Computed outward shift of the neighbours, defect formation energy and maximum shift of a host atom across magnesium vacancies

Each of the 9 magnesium vacancies in the table was calculated with PBE in the unnamed code, and the columns give the resulting outward shift of the neighbours, defect formation energy and maximum shift of a host atom.

| crystal | crystal structure | defect | mean outward shift of neighbours (Å) | defect formation energy (eV) | max. shift of a host atom (Å) |
|---|---|---|---|---|---|
| Mg2ZnCdO4 | Cm | Mg vacancy (site 2 of 2), cell of 31 atoms | 0.40 | 7.7 | 0.752 |
| Mg2ZnHgO4 | Amm2 | Mg vacancy, cell of 31 atoms | 0.27 | 7.4 | 0.530 |
| MgS | P3m1 | Mg vacancy (site 3 of 8), cell of 63 atoms | 0.22 | 5.8 | 0.295 |
| MgZn3O4 | Cm | Mg vacancy (site 1 of 2), cell of 31 atoms | 0.20 | 7.8 | 0.229 |
| MgCdSe2 | P3m1 | Mg vacancy, cell of 35 atoms | -0.03 | 4.9 | 0.239 |
| Li2Mg | Cmcm | Mg vacancy, cell of 35 atoms | -0.04 | 0.5 | 0.308 |
| MgNi3C | Pm-3m | Mg vacancy, cell of 34 atoms | -0.07 | 2.3 | 0.074 |
| YMgBiSb | P4/nmm | Mg vacancy, cell of 31 atoms | -0.10 | -0.2 | 0.178 |
| MgZn2Te3 | Pmm2 | Mg vacancy, cell of 23 atoms | -0.20 | 3.3 | 0.260 |

The largest maximum shift of a host atom in the table belongs to the Mg vacancy in Mg2ZnCdO4 (0.752 Å), the smallest to the Mg vacancy in MgNi3C (0.074 Å). In this table, outward shift of the neighbours and maximum shift of a host atom tend to rise together. Compare the Mg vacancy in MgZn3O4 and the Mg vacancy in Li2Mg: the outward shift of the neighbours is 0.20 Å for the Mg vacancy in MgZn3O4 and -0.04 Å for the Mg vacancy in Li2Mg, yet the maximum shift of a host atom of the Mg vacancy in MgZn3O4, 0.229 Å, is smaller than that of the Mg vacancy in Li2Mg, 0.308 Å.

The energies listed are for neutral defects, where atoms are exchanged with the pure elements.